For 13 crystals that contain tin, the mean nearest-neighbour distances were computed at the CHGNet 0.3.0 level in the chgnet package and are listed here. The column for mean atomic mass came from the formula alone, not from the calculations.

<table>
<tr><th>crystal</th><th>structure</th><th>mean atomic mass (u)</th><th>mean nearest-neighbour distance (Å)</th></tr>
<tr><td>Si2SnO6</td><td>C222</td><td>30</td><td>1.66</td></tr>
<tr><td>Si3GeSnC3</td><td>Pm</td><td>39</td><td>1.99</td></tr>
<tr><td>CdSnF6</td><td>R-3</td><td>43</td><td>2.04</td></tr>
<tr><td>SrTiNbSnO6</td><td>F-43m</td><td>44</td><td>2.16</td></tr>
<tr><td>MnCoSn2O6</td><td>R3</td><td>45</td><td>2.07</td></tr>
<tr><td>BaCaSn2O6</td><td>P4/mmm</td><td>51</td><td>2.23</td></tr>
<tr><td>Sr2ZrTi2SnPb2O12</td><td>I4mm</td><td>54</td><td>2.11</td></tr>
<tr><td>Mn2FeSnC</td><td>P4/mmm</td><td>59</td><td>2.11</td></tr>
<tr><td>BaTiSnPbO6</td><td>P4_2/mmc</td><td>61</td><td>2.18</td></tr>
<tr><td>BaLaSn2O6</td><td>R32</td><td>61</td><td>2.23</td></tr>
<tr><td>BaSn2PbO6</td><td>Pmm2</td><td>68</td><td>2.21</td></tr>
<tr><td>LiAgSn2</td><td>P-3m1</td><td>88</td><td>2.75</td></tr>
<tr><td>LuAuSn</td><td>half-Heusler</td><td>164</td><td>2.88</td></tr>
</table>

The mean nearest-neighbour distance ranged from 1.66 Å for Si2SnO6 to 2.88 Å for LuAuSn. Crystals with a higher mean atomic mass mostly had a larger mean nearest-neighbour distance as well, though not in every case. BaTiSnPbO6 and BaCaSn2O6 went against the tendency. The mean atomic mass was higher for BaTiSnPbO6 (61 u) than for BaCaSn2O6 (51 u), while the mean nearest-neighbour distance of BaTiSnPbO6 (2.18 Å) was smaller than that of BaCaSn2O6 (2.23 Å).

Whether all of these crystals can actually be made was not shown by the calculations, and some exist only on paper.